### Table of Debye temperature, bulk modulus and volume per atom for crystals that contain zinc

For 19 crystals that contain zinc, the table shows the Debye temperature, bulk modulus and volume per atom. These were obtained from SevenNet-0 calculations in SevenNet.

```
crystal                    elastic Debye temperature (K)  bulk modulus (GPa)  volume per atom (Å³)
ZnCd2HgSe4 (P3m1)                                 165.36               45.38                28.575
Zn3Te2Se (I-4m2)                                  196.24               46.34                27.529
RbZn2BBr2O3 (R32)                                 209.38               27.13                24.616
Ca3ZnS4 (Pm-3m)                                   388.35               64.28                21.931
MnZn4S5 (P6_3mc)                                  309.29               65.23                20.599
HfZn3Al2Ga (C2/m)                                 272.11               77.95                18.340
MnZn4 (Im-3m)                                     288.98               83.32                17.314
MgZnCd4O6 (Cm)                                    278.77              101.63                15.291
MgZnSi2O6 (I222)                                  465.51              116.61                14.413
ZnAgPO4 (I-4)                                     276.63               50.99                14.317
K2ZnS2O6 (R-3m)                                   367.77               50.09                14.227
MgZn2Cd2O5 (Cm)                                   330.34              109.13                14.055
MgZnIn4O8 (F-43m)                                 399.34              130.81                13.274
TaZnO3 (cubic perovskite)                         391.29              193.07                12.781
Zn2CuGeO4 (R3m)                                   273.79              103.00                12.498
MgZn4O5 (R3m)                                     406.24              126.03                12.389
ZnCuO2 (P-4m2)                                    297.19              135.60                12.102
ZnCo2Si (P4/mmm)                                  434.53              230.46                11.365
Zn4SiSnO8 (C2/m)                                  468.42              156.33                11.162
```

The table shows an inverse link. A larger volume per atom mostly comes with a lower bulk modulus. Compare HfZn3Al2Ga with K2ZnS2O6. The volume per atom is larger for HfZn3Al2Ga (18.340 Å³) than for K2ZnS2O6 (14.227 Å³). Still, the bulk modulus of HfZn3Al2Ga is higher, at 77.95 GPa against 50.09 GPa. The same holds for MnZn4 and ZnAgPO4. The volume per atom of MnZn4 is 17.314 Å³, and that of ZnAgPO4 is 14.317 Å³. So MnZn4 has the larger volume per atom. But the bulk modulus of MnZn4 is higher, with 83.32 GPa against 50.99 GPa. The volume per atom ranges from 11.162 Å³ for Zn4SiSnO8 to 28.575 Å³ for ZnCd2HgSe4.